**Calculated density and mean nearest-neighbour distance of crystals of four elements**

We calculated the density and mean nearest-neighbour distance of 10 crystals of four elements using PBE as implemented in the unnamed plane-wave code. The table below collects the values.

```
crystal      structure  density (g/cm³)  mean nearest-neighbour distance (Å)
Zn2SiGeN4         P2_1             5.09                               1.8370
Na2NbSbO6          R-3             4.91                               2.0722
CuHgPb2O4       P4/mmm             8.94                               2.1298
Ba3Ti2SnO9      P4/mmm             6.31                               2.1785
ZrHf2Nb2N5        Imm2            10.21                               2.2306
Ba3TaPb2O9      P4/mmm             7.89                               2.2667
Al12Sb2As9P         Pm             3.63                               2.4759
MgCoAgSb        Pmn2_1             7.44                               2.7011
InGeBiSe4        I-4m2             6.30                               2.8330
Cs2Rb2BrCl3       P4mm             3.60                               3.5613
```

Across these crystals, the mean nearest-neighbour distance and the density appeared to vary independently.

The volumes from PBE are usually a little larger than measured, so the densities here were likely slightly too low.